Crystals of space group P3m1: elastic constant C44, minimum direct gap and Young's modulus from calculation

We calculated the elastic constant C44, minimum direct gap and Young's modulus of 15 crystals of space group P3m1 using PBEsol as implemented in VASP. The table below collects the values.

| crystal | C44 (GPa) | minimum direct gap (eV) | Young's modulus (GPa) |
|---|---|---|---|
| Ca2PCl | 2.2 | 2.0 | 26.8 |
| YAlInN3 | 92.0 | 1.9 | 243.4 |
| Zn2BeSe2S | 30.4 | 1.9 | 87.1 |
| LuAlP2 | 3.9 | 1.7 | 31.8 |
| LaYSe3 | 36.2 | 1.6 | 39.8 |
| Ca2BiI | 1.0 | 1.5 | 14.3 |
| Zn2CdS3 | 22.5 | 1.4 | 70.6 |
| Y2AlInN4 | 40.3 | 1.1 | 104.9 |
| AlInB2N4 | 83.6 | 0.9 | 201.5 |
| B4Sb2AsP | 85.4 | 0.6 | 246.8 |
| Al6SbAs3P2 | 30.0 | 0.4 | 95.8 |
| MgZn4CdO6 | 27.5 | 0.3 | 94.3 |
| Zn2HgTe3 | 17.3 | 0.2 | 51.2 |
| Zn2CdTeS2 | 20.2 | 0.2 | 62.4 |
| In3AsP2 | 26.5 | 0.1 | 78.5 |

At one end of the range was Ca2PCl, with a minimum direct gap of 2.0 eV. At the other was In3AsP2, with 0.1 eV. No clear link between the Young's modulus and the minimum direct gap emerged from these values.

Although the Young's modulus of YAlInN3 (243.4 GPa) was close to that of B4Sb2AsP (246.8 GPa), their minimum direct gaps differed markedly, at 1.9 eV and 0.6 eV. Averaged over the 3 crystals that contain arsenic, the minimum direct gap came to 0.4 eV. For the others it was 1.2 eV.